## Calculated maximum atomic spin moment and gap between filled and empty levels of point defects in crystals that contain magnesium

This exercise uses 10 point defects in crystals that contain magnesium. Their maximum atomic spin moment and gap between filled and empty levels come from calculations with vdW-DF-C09 in SIESTA. The crystal structures were relaxed beforehand with PBEsol.

<table>
<tr><th>crystal</th><th>crystal structure</th><th>defect</th><th>max. spin moment of an atom (μB)</th><th>gap between filled and empty levels (eV)</th></tr>
<tr><td>Mg3CdO4</td><td>Amm2</td><td>Ag-doped, cell of 32 atoms</td><td>0.355</td><td>0.1</td></tr>
<tr><td>Mg2VBr6</td><td>P-31m</td><td>Mn-doped, cell of 27 atoms</td><td>4.535</td><td>0.7</td></tr>
<tr><td>Mg2TiSiO6</td><td>R3</td><td>In-doped, cell of 40 atoms</td><td>0.119</td><td>0.0</td></tr>
<tr><td>MgTiB2O6</td><td>R-3</td><td>B vacancy, cell of 39 atoms</td><td>0.563</td><td>0.0</td></tr>
<tr><td>MgCdSeS</td><td>R3m</td><td>As-doped, cell of 28 atoms</td><td>0.535</td><td>0.1</td></tr>
<tr><td>Mg4Se3S</td><td>Pm</td><td>Sb-doped, cell of 32 atoms</td><td>0.568</td><td>0.3</td></tr>
<tr><td>Mg4SiGeO8</td><td>I-4</td><td>Mg vacancy, cell of 27 atoms</td><td>0.340</td><td>0.0</td></tr>
<tr><td>Mg2OsH6</td><td>Fm-3m</td><td>Na-doped, cell of 36 atoms</td><td>0.211</td><td>0.0</td></tr>
<tr><td>MgZnCd2O4</td><td>Pm</td><td>Cd vacancy (site 2 of 2), cell of 31 atoms</td><td>0.281</td><td>0.0</td></tr>
<tr><td>Mg2SiO4</td><td>spinel</td><td>25% Ga</td><td>0.155</td><td>0.0</td></tr>
</table>

The maximum atomic spin moment and the gap between filled and empty levels mostly rise together. A crystal with a larger maximum atomic spin moment usually has a larger gap between filled and empty levels. Compare the B vacancy in MgTiB2O6 and Ag-doped Mg3CdO4. The maximum atomic spin moment is larger for the B vacancy in MgTiB2O6, 0.563 μB against 0.355 μB. Still, the gap between filled and empty levels of the B vacancy in MgTiB2O6 is smaller, 0.0 eV against 0.1 eV.

On average, the maximum atomic spin moment is 0.302 μB for the crystals that contain oxygen, of which there are 6. It is 1.462 μB for the rest. Mn-doped Mg2VBr6 has the largest maximum atomic spin moment in the table, 4.535 μB. The smallest maximum atomic spin moment belongs to In-doped Mg2TiSiO6, with 0.119 μB.